## Calculated distance to the site's neighbours and maximum gap near the Fermi level for point defects in crystals that contain zinc

Here we look at 8 point defects in crystals that contain zinc. Their distance to the site's neighbours and maximum gap near the Fermi level were calculated with PBE in VASP 6.6.1 and are given in the table.

| crystal | crystal structure | defect | mean distance to neighbours (Å) | max. gap near the Fermi level (eV) |
|---|---|---|---|---|
| ZnCd2TeSeS | Pmm2 | Cl-doped, cell of 24 atoms | 2.8963 | 0.4 |
| Zn3TeSeS | P3m1 | Br-doped, cell of 36 atoms | 2.7561 | 0.3 |
| Zn2SeS | P3m1 | 25% Li | 2.4800 | 1.8 |
| ZnS | wurtzite | 5.56% Fe | 2.3318 | 0.9 |
| MgZnO2 | Amm2 | Sb-doped, cell of 24 atoms | 2.3069 | 0.6 |
| MgZn3O4 | P-43m | 8.33% Cu | 2.0094 | 0.4 |
| Mg4Zn3O7 | R-3m | 11.1% Al | 1.9733 | 1.9 |
| ZnBeO2 | Pmn2_1 | 12.5% Ga, −2% biaxial strain in the (001) plane | 1.8983 | 2.1 |

- The maximum gap near the Fermi level and the distance to the site's neighbours mostly move in opposite directions here.
- Not every pair fits. Zn2SeS with 25% Li has a maximum gap near the Fermi level of 1.8 eV and MgZn3O4 with 8.33% Cu one of 0.4 eV, so the maximum gap near the Fermi level of Zn2SeS with 25% Li is larger, but the distance to the site's neighbours of Zn2SeS with 25% Li is larger: 2.4800 Å, compared with 2.0094 Å for MgZn3O4 with 8.33% Cu.
- The maximum gap near the Fermi level spans from 0.3 eV for Br-doped Zn3TeSeS to 2.1 eV for ZnBeO2 with 12.5% Ga.